# Crystals of four elements compared by band gaps

For 8 crystals of four elements we computed the band gaps at the optB88-vdW level in SIESTA. The results are given in the following table. Before these calculations, all structures were relaxed with r2SCAN. Unlike the other columns, the mean atomic mass is simply worked out from the formula.

```
crystal,structure,band gap (eV),mean atomic mass (u)
HfVMo2O8,P-4m2,0.000,46
Sr2TiSnO6,P4/mbm,2.002,44
VMoSi3Ge,Amm2,0.000,51
TaNb4CN4,Amm2,0.000,62
GaIn3Sb2As2,Cm,0.000,101
Ba3ZrTi2O9,P4/mmm,1.777,50
ScAlGa2N4,P3m1,2.684,33
Ba2ZrTiO6,P4/mmm,1.822,51
```

There is a tendency for a higher mean atomic mass to come with a smaller band gap, with some exceptions. One exception is Ba2ZrTiO6 compared with HfVMo2O8: Ba2ZrTiO6 has the higher mean atomic mass of the two (51 u against 46 u), yet its band gap is larger (1.822 eV against 0.000 eV). VMoSi3Ge and Ba3ZrTi2O9 have nearly the same mean atomic mass (51 u and 50 u), but clearly different band gaps: 0.000 eV for VMoSi3Ge and 1.777 eV for Ba3ZrTi2O9. On average, the band gap is 1.867 eV for the 3 crystals that contain titanium and 0.537 eV for all others.

Keep in mind that these calculations say nothing about whether each crystal can actually be made. Some are known only on paper.